## Computed mean nearest-neighbour distance and work function for films that contain cadmium

The following table gives calculated values of mean nearest-neighbour distance and work function for 16 films that contain cadmium. The calculations were carried out in VASP at the LDA level.

```
crystal	crystal structure	film	mean nearest-neighbour distance (Å)	work function (eV)
SrMgScCd(110)	–	8 Å, Sr at the surface	3.01	3.3
Mg9CdBi2(111)	–	8 Å, Bi at the surface	3.05	4.0
Mg3Cd(111)	–	8 Å, Cd at the surface	3.06	4.0
LaDyZnCd(110)	F-43m	5.2 Å	2.95	3.4
Cd3NiO4(110)	–	14 Å, Ni at the surface	2.04	5.4
Mg5Al6Cd4(11-20)	–	7 Å, Cd at the surface	2.87	3.9
Mg9CdHg2(111)	–	8 Å, Hg at the surface	3.02	4.0
Cd2Pb3S5(001)	–	15 Å, Cd at the surface	2.73	5.2
Mg3Cd3Sn2(0001)	–	10 Å, Cd at the surface	3.07	4.2
InCdAg(110)	Fmmm	9.3 Å	2.79	4.5
CdNiPt2(010)	C2/m	5.5 Å	2.54	5.0
Cd3CuO4(110)	–	14 Å, Cu at the surface	2.05	6.0
Ba2SrMg3Sc3Cd3(110)	–	8 Å, Ba at the surface	3.03	3.0
Mg2CdSn3(100)	–	11 Å, Cd at the surface	2.90	4.3
Li3Zn5Cd2(001)	–	7 Å, Cd at the surface	2.59	4.2
Mg9CdAg2(111)	–	8 Å, Ag at the surface	2.98	4.0
```

Crystals with a larger work function tend to have a smaller mean nearest-neighbour distance, although the trend is not strict. One pair that departs from this trend is Mg3Cd3Sn2(0001) and LaDyZnCd(110). Although the work function of Mg3Cd3Sn2(0001) is larger (4.2 eV compared with 3.4 eV), its mean nearest-neighbour distance of 3.07 Å is larger than the 2.95 Å found for LaDyZnCd(110).

The work function spans a range from 3.0 eV for Ba2SrMg3Sc3Cd3(110) up to 6.0 eV for Cd3CuO4(110). The mean work function amounts to 3.9 eV among the 9 crystals that contain magnesium and to 4.8 eV among the remaining ones.